Calculated estimated Vickers hardness, lattice parameter b and lattice parameter c, crystals of space group Amm2 that contain antimony

Here we collect estimated Vickers hardness, lattice parameter b and lattice parameter c of 16 crystals of space group Amm2 that contain antimony, each value calculated with PBEsol using VASP.

| crystal | estimated Vickers hardness (GPa) | b (Å) | c (Å) |
|---|---|---|---|
| B4SbP3 | 19.63 | 6.6628 | 9.441 |
| GaB3Sb4 | 8.71 | 7.7421 | 10.982 |
| AlB3Sb4 | 7.95 | 7.7920 | 11.066 |
| Al4SbAs3 | 5.43 | 8.2139 | 11.613 |
| Al3GaSbAs3 | 5.38 | 8.2123 | 11.602 |
| Al3GaSb2As2 | 5.09 | 8.3673 | 11.838 |
| Al2In2SbP3 | 4.99 | 8.2986 | 11.660 |
| GaIn3SbP3 | 4.76 | 8.3677 | 11.871 |
| Al4Sb3As | 4.63 | 8.5585 | 12.086 |
| Al2In2SbAs2P | 4.59 | 8.4023 | 11.892 |
| Al3InSb2As2 | 4.54 | 8.5303 | 12.026 |
| Al3GaSb3As | 4.47 | 8.5517 | 12.082 |
| Al3GaSb4 | 4.43 | 8.7085 | 12.295 |
| GaIn3Sb2P2 | 4.00 | 8.6549 | 12.232 |
| AlGaIn2Sb3As | 3.82 | 8.8283 | 12.455 |
| GaIn3Sb4 | 3.24 | 9.0906 | 12.838 |

Among these crystals, B4SbP3 shows the highest estimated Vickers hardness (19.63 GPa), while GaIn3Sb4 shows the lowest (3.24 GPa). The table shows the estimated Vickers hardness mostly running against the lattice parameter b: larger lattice parameter b, lower estimated Vickers hardness. Al4Sb3As and Al3InSb2As2 do not fit the tendency. With the larger lattice parameter b (8.5585 Å against 8.5303 Å), Al4Sb3As still has the higher estimated Vickers hardness (4.63 GPa against 4.54 GPa). Mean estimated Vickers hardness: 12.10 GPa for the 3 crystals that contain boron, 4.57 GPa for all others.